# Table of volume per atom and basal-plane product of resistivity and mean free path for crystals that contain tantalum

The volume per atom and basal-plane product of resistivity and mean free path given here for 17 crystals that contain tantalum came from PBEsol calculations run in the unnamed code.

```
crystal            volume per atom (Å³)  basal-plane product of resistivity and mean free path (×10⁻¹⁶ Ω m²)
Ta2RuW (P4/mmm)                   16.01                                                                15.52
TaRe (P4/nmm)                     15.98                                                                 9.22
TaW2CN2 (P-6m2)                   10.30                                                                12.01
Ta2Ag (CdI2 type)                 17.53                                                                14.95
TaAlNiIr (P4mm)                   13.69                                                                 8.02
TaNb3 (P4/mmm)                    17.55                                                                 4.24
TaAlRhRu (P4mm)                   14.35                                                                10.83
HfTaC (P3m1)                      14.60                                                                 8.40
TiTaSi (P4/nmm)                   16.21                                                                12.29
TiTa2Al (P4/mmm)                  16.63                                                                 8.93
Ta2AlRu (I4/mmm)                  15.75                                                                 6.90
TaSiGe2 (R-3m)                    16.80                                                                12.53
TaMo2C2N (P-3m1)                  10.37                                                                 6.23
TaAl3Ru2 (P4mm)                   14.29                                                                18.19
TaAl2W (P4/mmm)                   15.72                                                                 7.84
Ta3Mo (P4/mmm)                    16.97                                                                 5.09
TaW2Mo (P4/mmm)                   16.00                                                                 9.97
```

Across these crystals, the volume per atom and the basal-plane product of resistivity and mean free path varied without any clear relation to each other. The 4 crystals that contain ruthenium averaged 12.86 ×10⁻¹⁶ Ω m² in basal-plane product of resistivity and mean free path, while all other crystals averaged 9.21 ×10⁻¹⁶ Ω m².

Calculations of this kind do not show whether a crystal can be made, and some of the crystals here exist only on paper.